## Poisson's ratio, lattice parameter a and elastic constant C44 of crystals with the rock-salt structure

Each row gives Poisson's ratio, lattice parameter a and elastic constant C44 for one of 9 crystals with the rock-salt structure. The values come from MACE-MPA-0 calculations in MACE.

| crystal | Poisson's ratio | a (Å) | C44 (GPa) |
|---|---|---|---|
| GeTe | 0.2306 | 6.01 | 17.91 |
| CdTe | 0.3122 | 6.14 | 16.62 |
| ZrS | 0.3660 | 5.24 | 16.46 |
| CdO | 0.3462 | 4.77 | 42.18 |
| CdS | 0.3117 | 5.51 | 30.01 |
| NiH | 0.3592 | 3.73 | 75.90 |
| BaTe | 0.2454 | 7.08 | 13.26 |
| NdS | 0.3022 | 5.75 | 19.72 |
| CdSe | 0.3000 | 5.74 | 24.01 |

A larger lattice parameter a tends to go with a lower Poisson's ratio. This is a tendency, not a strict rule. The tendency does not hold for CdTe and CdSe. Here CdTe has the larger lattice parameter a, 6.14 Å against 5.74 Å, but a higher Poisson's ratio, 0.3122 against 0.3000.

For ZrS the Poisson's ratio is 0.3660, the highest value here. For GeTe it is 0.2306, the lowest value. Down the group, with only one element changed, the Poisson's ratio changes direction along the way: CdO 0.3462, CdS 0.3117, CdSe 0.3000, CdTe 0.3122. The mean Poisson's ratio is 0.2627 for crystals that contain tellurium, of which there are 3. For the rest it is 0.3309.